We calculated the volume per atom and formation energy of 10 crystals that contain gallium with PET-MAD-S 1.6, using UPET 0.3.1, and collected the results in the table below.

```
crystal      structure  volume per atom (Å³)  formation energy (eV/atom)
YScAl3GaN6          C2                  10.0                     −1.3577
Ga2CuSiN4        P-6m2                  10.3                     −0.2710
GaCuAu2        Heusler                  15.2                     −0.0855
Al2Ga             Cmcm                  16.2                      0.0577
GaSi             I-4m2                  16.8                      0.3512
Ga4As2PN            Pm                  19.0                     −0.2864
LiGaS2            Amm2                  19.1                     −1.1079
Al5GaAs3P2N         Cm                  19.8                     −0.5695
AlGa5P6             Cm                  20.3                     −0.5562
Ga5AsP4            R3m                  20.7                     −0.5009
```

For the volume per atom, the range runs from 10.0 Å³ for YScAl3GaN6 up to 20.7 Å³ for Ga5AsP4. The formation energy does not follow the volume per atom in any obvious way here. On average, the volume per atom is 19.9 Å³ for the 4 crystals that contain phosphorus and 14.6 Å³ for all others. Ga4As2PN and LiGaS2 have nearly the same volume per atom (19.0 Å³ and 19.1 Å³), but clearly different formation energies: −0.2864 eV/atom for Ga4As2PN and −1.1079 eV/atom for LiGaS2.